Comparison of crystals that contain lithium by mean nearest-neighbour distance and birefringence

The table lists mean nearest-neighbour distance and birefringence for 7 crystals that contain lithium, calculated with PBE in Quantum ESPRESSO.

| crystal | structure | mean nearest-neighbour distance (Å) | birefringence, extraordinary less ordinary index |
|---|---|---|---|
| Li2SnF6 | P-31m | 2.0191 | 0.00 |
| KLi2AgF4 | I-4 | 2.0469 | -0.01 |
| Li4SO | P4/mmm | 2.1955 | 0.01 |
| LiCl | wurtzite | 2.3879 | 0.01 |
| LiCl | zinc blende | 2.3897 | 0.00 |
| Li4HCl3 | Pm-3m | 2.5002 | 0.00 |
| LiCl | CsCl type | 2.8409 | 0.00 |

The largest mean nearest-neighbour distance belongs to LiCl (CsCl type) (2.8409 Å), the smallest to Li2SnF6 (2.0191 Å). The table shows no consistent connection between birefringence and mean nearest-neighbour distance.